# Band gap, bulk modulus, Poisson's ratio and Young's modulus of crystals that contain oxygen

The following table gives the band gap, bulk modulus, Poisson's ratio and Young's modulus of 6 crystals that contain oxygen. The values are results of optB88-vdW calculations carried out in VASP.

| crystal | structure | band gap (eV) | bulk modulus (GPa) | Poisson's ratio | Young's modulus (GPa) |
|---|---|---|---|---|---|
| SnO2 | rutile | 0.721 | 185.7 | 0.30 | 221.70 |
| CO2 | Pa-3 | 6.748 | 13.2 | 0.30 | 15.95 |
| CO2 | Cmce | 6.492 | 12.2 | 0.28 | 16.17 |
| CaTiO3 | cubic perovskite | 1.886 | 184.2 | 0.25 | 272.84 |
| SrCaTi2O6 | Fm-3m | 1.858 | 181.7 | 0.24 | 279.07 |
| BaZrO3 | cubic perovskite | 3.194 | 157.0 | 0.24 | 242.19 |

The bulk modulus and the band gap broadly run against each other: crystals whose bulk modulus is higher mostly have a smaller band gap. An exception is CO2 (Pa-3): its bulk modulus is higher than that of CO2 (Cmce) (13.2 GPa against 12.2 GPa), yet its band gap is larger (6.748 eV against 6.492 eV). No crystal in the table exceeds CO2 (Pa-3) in band gap (6.748 eV), and none falls below SnO2 (0.721 eV).